## Table of density and volume per atom: crystals that contain caesium

I computed the density and volume per atom for 10 crystals that contain caesium with PET-OMat-S+D3(BJ), using UPET, and collect the results in the following table.

\begin{tabular}{lrr}
\hline
crystal & density (g/cm³) & volume per atom (Å³) \\
\hline
Cs5Sr2Bi2Sb (I4mm) & 4.64 & 49.355 \\
Cs5Sr2BiSb2 (I4mm) & 4.42 & 48.569 \\
CsSnI3 (cubic perovskite) & 4.40 & 47.680 \\
CsKSn2I6 (P4/mmm) & 4.12 & 47.175 \\
CsGeI3 (P4/mbm) & 4.72 & 41.235 \\
CsBr (CsCl type) & 4.42 & 39.988 \\
Cs4CdPb3Br12 (Im-3m) & 4.66 & 39.648 \\
CsCaBr3 (cubic perovskite) & 3.72 & 36.797 \\
Cs2V2I3Br3 (P-6m2) & 4.62 & 35.505 \\
CsHgBr3 (P6\_3mc) & 5.36 & 35.489 \\
\hline
\end{tabular}

Among these crystals, the density of CsHgBr3 is highest, at 5.36 g/cm³, while that of CsCaBr3 is lowest, at 3.72 g/cm³. Sorting the crystals by volume per atom does not bring their density into any recognisable order. To obtain the density, I divide the mean atomic mass in u by the volume per atom in Å³ and multiply by 1.6605, which gives g/cm³.